Calculated mean nearest-neighbour distance and density are tabulated for 9 crystals that contain nitrogen. Calculations were done with MACE-MPA-0+D3(BJ) in MACE. The mean atomic mass is given by the chemical formula alone and was not calculated.

```
crystal        structure  mean nearest-neighbour distance (Å)  density (g/cm³)  mean atomic mass (u)
KH2N            P4_2/ncm                               1.4740             1.78                    14
AlBN2             Pmn2_1                               1.6318             3.41                    16
BaSr2Si6N2O12        P-3                               1.7714             3.85                    30
MgSiN2              R-3m                               1.9804             3.99                    20
In4P3N               R3m                               2.4047             5.08                    71
Al2In3N5           I-4m2                               2.0360             5.83                    47
GaInN2            Pmn2_1                               1.9952             6.59                    53
La2AsN              R-3m                               2.7685             6.70                    92
MoN2               P-6m2                               1.6138             7.41                    41
```

La2AsN has the largest mean nearest-neighbour distance in the table, at 2.7685 Å. KH2N has the smallest, at 1.4740 Å. Where the mean atomic mass is higher, the mean nearest-neighbour distance is usually larger as well. The trend is not followed by MoN2 and MgSiN2. The mean atomic mass of MoN2 is higher (41 u, against 20 u for MgSiN2), while the mean nearest-neighbour distance of MoN2, at 1.6138 Å, is smaller than the 1.9804 Å of MgSiN2.